# Mean nearest-neighbour distance, density and band gap of crystals of two elements from calculation

In a series of unnamed-code calculations with r2SCAN+rVV10+SOC, the mean nearest-neighbour distance, density and band gap were determined for 8 crystals of two elements, and the table summarizes the outcome.

\begin{tabular}{lrrrr}
\hline
crystal & structure & mean nearest-neighbour distance (Å) & density (g/cm³) & band gap (eV) \\
\hline
PtSi & Pnma & 2.41 & 12.4 & 0.0 \\
PdSi & Pnma & 2.43 & 7.6 & 0.0 \\
GeC & Iba2 & 1.76 & 6.1 & 0.3 \\
InTe & P6\_3/mmc & 2.81 & 5.6 & 0.6 \\
InSe & P6\_3/mmc & 2.64 & 5.4 & 0.8 \\
SiGe & Iba2 & 2.37 & 4.3 & 0.0 \\
ZrS2 & CdI2 type & 2.57 & 3.8 & 1.2 \\
SrCl2 & fluorite & 3.01 & 3.1 & 5.9 \\
\hline
\end{tabular}

The mean band gap amounts to 0.0 eV among the 3 crystals that contain silicon and to 1.8 eV among the remaining ones. A general tendency emerges from the data, in that a lower density is usually found in crystals with a larger band gap. One pair that departs from this trend is GeC and SiGe. Although the band gap of GeC is larger (0.3 eV compared with 0.0 eV), its density of 6.1 g/cm³ is higher than the 4.3 g/cm³ found for SiGe.